### Films with (11-20) faces, with calculated ionisation energy, electron affinity and minimum direct gap

Using CP2K and revPBE+D3(BJ), the ionisation energy, electron affinity and minimum direct gap were calculated for 9 films with (11-20) faces. The results are tabulated below. Structural relaxation was carried out beforehand with PBE, and the resulting structures were used without further change.

| crystal | crystal structure | film | ionisation energy (eV) | electron affinity (eV) | minimum direct gap (eV) |
|---|---|---|---|---|---|
| Al2AsP(11-20) | R3m | 9.9 Å | 5.382 | 4.43 | 1.3 |
| InAlN2(11-20) | P3m1 | 10.0 Å | 5.214 | 4.15 | 1.1 |
| Al2GaIn2P5(11-20) | R3m | 8.0 Å | 5.567 | 4.06 | 1.7 |
| ZnCdSe2(11-20) | R3m | 8.4 Å | 5.622 | 3.92 | 1.7 |
| GaInAsN(11-20) | P3m1 | 3.7 Å | 5.039 | 3.67 | 1.4 |
| AlH3(11-20) | R-3c | 4.5 Å | 6.496 | 3.41 | 3.1 |
| AlB3N4(11-20) | P3m1 | 4.1 Å | 5.136 | 3.38 | 1.8 |
| CdTe(11-20) | wurtzite | 7.0 Å | 5.070 | 3.11 | 2.0 |
| CsRbI2(11-20) | – | 11 Å, Rb at the surface | 5.114 | 1.53 | 3.6 |

The minimum direct gaps and electron affinities broadly run against each other: where the minimum direct gap is larger, the electron affinity is mostly smaller. Al2GaIn2P5(11-20) and GaInAsN(11-20) run counter to this tendency. Al2GaIn2P5(11-20) has the larger minimum direct gap of the two, 1.7 eV against 1.4 eV, but a larger electron affinity, 4.06 eV against 3.67 eV. The minimum direct gaps range from 1.1 eV for InAlN2(11-20) to 3.6 eV for CsRbI2(11-20).